## Calculated surface energy and minimum direct gap of films that contain oxygen

This data set lists the surface energy and minimum direct gap of 10 films that contain oxygen, all calculated with PBEsol in Quantum ESPRESSO 7.5.

```
crystal,crystal structure,film,surface energy (J/m²),minimum direct gap (eV)
LaNbO4(001),I4_1/a,11.5 Å,0.73,3.984
ZrTiO4(001),P2_1,5.1 Å,2.29,2.843
SnSiO4(010),Pc,16.0 Å,0.72,2.838
MgO(11-20),wurtzite,5.0 Å,1.46,2.825
Na2ZnGeO4(110),C222_1,10.9 Å,0.45,2.676
MgZnO2(11-20),R3m,4.9 Å,1.25,2.260
Mg2ZnSnO4(110),I4mm,8.7 Å,0.20,2.019
Mg4ZnO5(001),Immm,7.5 Å,2.33,1.576
SnO2(100),I4/m,5.3 Å,0.94,0.562
GeSnO4(100),Pmn2_1,7.7 Å,1.88,0.502
```

The surface energies do not follow the minimum direct gaps in any clear way across this set. ZrTiO4(001) and SnSiO4(010) have nearly the same minimum direct gap, 2.843 eV and 2.838 eV, but clearly different surface energies, 2.29 J/m² and 0.72 J/m².